## Crystals with the antifluorite structure and their Poisson's ratio and longitudinal speed of sound

Here we have 7 crystals with the antifluorite structure, and for each one the table lists the Poisson's ratio and longitudinal speed of sound, which we calculated with WC in SIESTA 5.4.2.

\begin{tabular}{lrr}
\hline
crystal & Poisson's ratio & longitudinal speed of sound (km/s) \\
\hline
Mg2Ge & 0.17 & 6.138 \\
Ga2Au & 0.41 & 3.246 \\
Al2Pt & 0.36 & 4.787 \\
Mg2Si & 0.18 & 7.894 \\
Ga2Pt & 0.42 & 3.697 \\
Al2Au & 0.34 & 4.638 \\
Zn2Ge & 0.39 & 3.861 \\
\hline
\end{tabular}

A crystal with a higher longitudinal speed of sound here usually has a lower Poisson's ratio, though it isn't a strict rule. If you compare Al2Pt with Al2Au, it goes against the trend. Al2Pt has the higher longitudinal speed of sound (4.787 km/s against 4.638 km/s), and still its Poisson's ratio (0.36) is higher than that of Al2Au (0.34). Among these crystals, Ga2Pt has the highest Poisson's ratio, 0.42, while Mg2Ge has the lowest, 0.17.